Films that contain germanium compared by density of states near the Fermi level and work function

Calculations with r2SCAN in the unnamed plane-wave code provide the density of states near the Fermi level and work function of the 7 films that contain germanium shown in the table below. The geometries were not optimised in this step, having previously been relaxed with PBE.

<table>
<tr><th>crystal</th><th>crystal structure</th><th>film</th><th>DOS within 0.2 eV of the Fermi level (states/eV per atom)</th><th>work function (eV)</th></tr>
<tr><td>LaSiGe(100)</td><td>I-4m2</td><td>8.6 Å</td><td>0.44</td><td>3.14</td></tr>
<tr><td>TiCo6Ge6(10-11)</td><td>P6/mmm</td><td>3.8 Å</td><td>0.99</td><td>4.74</td></tr>
<tr><td>Si3Ge2Sn2C3(11-20)</td><td>R3m</td><td>5.4 Å</td><td>0.44</td><td>4.89</td></tr>
<tr><td>Ti2SiGe(110)</td><td>P2/m</td><td>6.8 Å</td><td>0.68</td><td>4.31</td></tr>
<tr><td>W2MoSi4Ge2(010)</td><td>Imm2</td><td>9.8 Å</td><td>0.54</td><td>4.90</td></tr>
<tr><td>WSiGe(010)</td><td>Pmmn</td><td>8.1 Å</td><td>0.60</td><td>4.58</td></tr>
<tr><td>ZrCo6Ge6(10-11)</td><td>P6/mmm</td><td>3.8 Å</td><td>0.85</td><td>4.69</td></tr>
</table>

In these data, knowledge of the work function gives little indication of the density of states near the Fermi level. The work function ranges from 3.14 eV for LaSiGe(100) to 4.90 eV for W2MoSi4Ge2(010).